# Band gap and lattice parameter a for a set of crystals of space group P4/nmm that contain bismuth

The table lists the band gap and lattice parameter a of 12 crystals of space group P4/nmm that contain bismuth. All values were calculated with r2SCAN in the unnamed plane-wave code.

```
crystal   band gap (eV)  a (Å)
CaLiBi            1.106   4.61
RbMgBi            0.842   4.98
LaBiTe2O          0.751   4.30
NaMgBi            0.739   4.72
LaMnBiO           0.645   4.28
ThBi2             0.000   4.54
Lu2BiN            0.000   4.43
Lu2BiAs           0.000   4.88
YInPt2Bi          0.000   4.59
LiCdBi            0.000   4.45
Lu2BiP            0.000   4.83
LiMgBi            0.000   4.34
```

The lattice parameter a ranges from 4.28 Å for LaMnBiO to 4.98 Å for RbMgBi. Between the lattice parameter a and the band gap, this table shows no clear connection. Down the group, the lattice parameter a rises at each step: Lu2BiN 4.43 Å, Lu2BiP 4.83 Å, Lu2BiAs 4.88 Å.